# Results for crystals of space group Im-3m: calculated mean nearest-neighbour distance, formation energy and density

Listed below are the mean nearest-neighbour distance, formation energy and density of 11 crystals of space group Im-3m, as obtained from calculations at the r2SCAN level with VASP.

```
crystal      mean nearest-neighbour distance (Å)  formation energy (eV/atom)  density (g/cm³)
Y3BiCl12                                   2.630                      −2.166            2.516
YBi3Cl12                                   2.666                      −1.411            3.069
K4Mg3NiF12                                 2.148                      −3.369            3.403
Al7Pd3                                     2.554                      −0.559            5.092
La3ScAl4O12                                2.025                      −3.554            6.031
CsK3Au4                                    3.496                      −0.302            6.548
Ga7Pd3                                     2.579                      −0.420            7.924
In7Pd3                                     2.793                      −0.448            8.659
Zn7Pt3                                     2.559                      −0.302           10.189
NbV3Rh12                                   2.666                      −0.449           11.173
Ta7Ag                                      2.850                       0.148           16.002
```

Of all entries, Ta7Ag has the highest formation energy and La3ScAl4O12 the lowest formation energy, at 0.148 eV/atom and −3.554 eV/atom respectively. Crystals with a higher density tend to have a higher formation energy as well, although the trend is not without exceptions. An exception is NbV3Rh12. Its density (11.173 g/cm³) is higher than that of CsK3Au4 (6.548 g/cm³), yet its formation energy, −0.449 eV/atom, is lower than the −0.302 eV/atom of CsK3Au4.